# Values of minimum direct gaps for crystals that contain gallium

Values of minimum direct gaps are given for 10 crystals that contain gallium. They were obtained from r2SCAN calculations run in VASP. The atomic positions and cell shapes come from an earlier relaxation with PBE. Mean atomic masses are derived from the formulas, not from the calculations.

```
crystal,mean atomic mass (u),minimum direct gap (eV)
GaHO2 (Pmn2_1),25.7,3.631
AlGaO3 (C2/m),28.9,3.722
Zn2Al3GaO8 (Cm),29.2,2.752
ScAlGaN3 (Imm2),30.6,2.521
GaInBN3 (Cm),39.6,1.580
Al6GaAs7 (R3m),54.0,1.635
Ga2InBiO6 (R3),55.9,2.854
Ga8As3P5 (Pm),58.6,1.247
Ga4As3P (R3m),66.8,0.870
GaInAsP (P3m1),72.6,0.508
```

The table shows a broad inverse relation between mean atomic mass and minimum direct gap: a higher mean atomic mass usually accompanies a smaller minimum direct gap. An exception is Ga2InBiO6: its mean atomic mass is higher than that of ScAlGaN3 (55.9 u against 30.6 u), yet its minimum direct gap is larger (2.854 eV against 2.521 eV). The minimum direct gap ranges from 0.508 eV for GaInAsP to 3.722 eV for AlGaO3. Averaged over the 4 crystals that contain oxygen, the minimum direct gap is 3.240 eV. The average over the others is 1.393 eV.